## Mean nearest-neighbour distance and density calculated for crystals of two elements

The table below lists the mean nearest-neighbour distance and density of 10 crystals of two elements. All values were calculated with LDA in SIESTA.

| crystal | mean nearest-neighbour distance (Å) | density (g/cm³) |
|---|---|---|
| SiGe3 (P-4m2) | 2.412 | 4.670 |
| NiSi (rock salt) | 2.328 | 5.712 |
| PdP2 (C2/c) | 2.246 | 5.774 |
| Cu3N (ReO3 type) | 1.871 | 6.491 |
| PdSe (P4_2/mmc) | 2.430 | 7.285 |
| RuSe2 (Pnnm) | 2.444 | 7.900 |
| HgSe (wurtzite) | 2.654 | 8.037 |
| AgF (CsCl type) | 2.524 | 8.505 |
| WTe2 (P6_3/mmc) | 2.722 | 10.008 |
| Pt2Ge (Pnma) | 2.463 | 16.984 |

In most cases, a higher density goes together with a larger mean nearest-neighbour distance. Comparing Cu3N with SiGe3 shows an exception. The density of Cu3N is higher (6.491 g/cm³ against 4.670 g/cm³), while its mean nearest-neighbour distance is smaller (1.871 Å against 2.412 Å).